Crystals of space group P4/mmm that contain oxygen: mean nearest-neighbour distance, formation energy and density

For 13 crystals of space group P4/mmm that contain oxygen, the mean nearest-neighbour distance, formation energy and density given below were calculated with PBEsol, using VASP. Unlike the other columns, the mean atomic mass is obtained directly from the formula and not from the calculations.

```
crystal,mean nearest-neighbour distance (Å),formation energy (eV/atom),density (g/cm³),mean atomic mass (u)
InAgO,2.271,-0.2608,7.788,79.6
Pb2BiAsO6,2.169,-1.0227,9.233,79.4
Mg2Cd2SO3,2.219,-1.4710,5.444,44.2
ScFe2BiO6,2.016,-1.5564,7.367,46.2
BaSrRh2O6,2.133,-1.6515,7.056,52.7
Sr2MnNiO6,2.028,-1.9947,5.931,38.5
BaSrMn2O6,2.069,-2.2911,6.293,43.1
BaAl2SnO6,2.012,-2.3461,6.278,40.6
Ba2YBiO6,2.284,-2.5069,7.022,66.9
LaTiAl2O6,1.972,-2.8958,5.594,33.7
La2AlFeO6,2.041,-2.9575,6.995,45.7
Lu2MgTiO6,2.014,-2.9632,7.831,51.8
Sr2ScNbO6,2.127,-3.1863,5.155,40.9
```

In general, the mean atomic mass is higher where the mean nearest-neighbour distance is larger. Sr2ScNbO6 departs from this tendency: its mean nearest-neighbour distance is larger than that of Lu2MgTiO6 (2.127 Å against 2.014 Å), yet its mean atomic mass is lower (40.9 u against 51.8 u). BaSrMn2O6 and ScFe2BiO6 also run counter to the tendency. Although BaSrMn2O6 has the larger mean nearest-neighbour distance, at 2.069 Å compared with 2.016 Å, its mean atomic mass of 43.1 u is lower than the 46.2 u of ScFe2BiO6.